# Calculated formation energy and maximum zone-centre phonon frequency without LO shift of crystals that contain gold

For 11 crystals that contain gold, the table gives the formation energy and maximum zone-centre phonon frequency without LO shift. These are calculated values, obtained with PBEsol in VASP. The mean atomic mass is fixed by the composition, so it is given here without any calculation. It should be remembered that not all of these crystals are known to be makeable. Calculations of this kind cannot settle that, and some exist only on paper.

```
crystal	structure	formation energy (eV/atom)	max. phonon at Γ, no LO shift (cm⁻¹)	mean atomic mass (u)
Ag2AuSn	P-3m1	0.0408	162.9	132.85
AuI	wurtzite	-0.0342	128.3	161.94
InAuPd2	P3m1	-0.0596	210.9	131.16
CdAuSb	half-Heusler	-0.1135	113.0	143.71
Al2CuAu	P2_1/m	-0.2682	358.0	78.62
CdAgAuSiS4	I-4	-0.3806	485.9	71.70
Li2AuAsSe4	P-42m	-0.3932	359.5	75.21
Cu2AuPd6Sn3	Pmmm	-0.3950	203.3	109.89
In2CuAuS4	I-4	-0.4000	315.7	77.30
LiGaAuPt	F-43m	-0.4711	352.3	117.18
Ca2AuBrO2	R-3m	-2.1308	601.9	64.84
```

The mean atomic mass and the maximum zone-centre phonon frequency without LO shift tend to move in opposite directions: crystals with a higher mean atomic mass usually have a lower maximum zone-centre phonon frequency without LO shift. One exception: AuI has a higher mean atomic mass than CdAuSb (161.94 u against 143.71 u), while its maximum zone-centre phonon frequency without LO shift is higher (128.3 cm⁻¹ against 113.0 cm⁻¹). Of all the crystals in the table, Ca2AuBrO2 has the highest maximum zone-centre phonon frequency without LO shift, 601.9 cm⁻¹, and CdAuSb the lowest, 113.0 cm⁻¹.